Calculated in-plane Young's modulus, band gap, electron affinity and mean nearest-neighbour distance of single layers

This table contains in-plane Young's modulus, band gap, electron affinity and mean nearest-neighbour distance of 9 single layers. The values come from PBE+D3(BJ) calculations run in CP2K.

```
crystal  in-plane Young's modulus (N/m)  band gap (eV)  electron affinity (eV)  mean nearest-neighbour distance (Å)
BAs                               117.7            0.8                     4.2                               1.9524
BP                                139.3            0.9                     4.4                               1.8476
SnC                                99.8            1.2                     3.4                               2.0766
GeSn3C4                           107.5            1.4                     3.2                               1.9701
GeSnC2                            116.6            1.8                     2.9                               1.9205
Ge3SnC4                           127.7            2.1                     2.7                               1.8975
GeC                               141.8            2.1                     2.8                               1.8712
SbI3                               14.7            2.2                     3.8                               3.0656
BN                                277.4            4.6                     1.3                               1.4490
```

The data show a tendency for electron affinity to decrease as band gap increases: entries with a larger band gap mostly have a smaller electron affinity. Compared with GeSnC2, SbI3 has a larger band gap (2.2 eV against 1.8 eV) but a larger electron affinity (3.8 eV against 2.9 eV), contrary to the tendency. Of all entries, BP shows the largest electron affinity (4.4 eV) and BN the smallest (1.3 eV).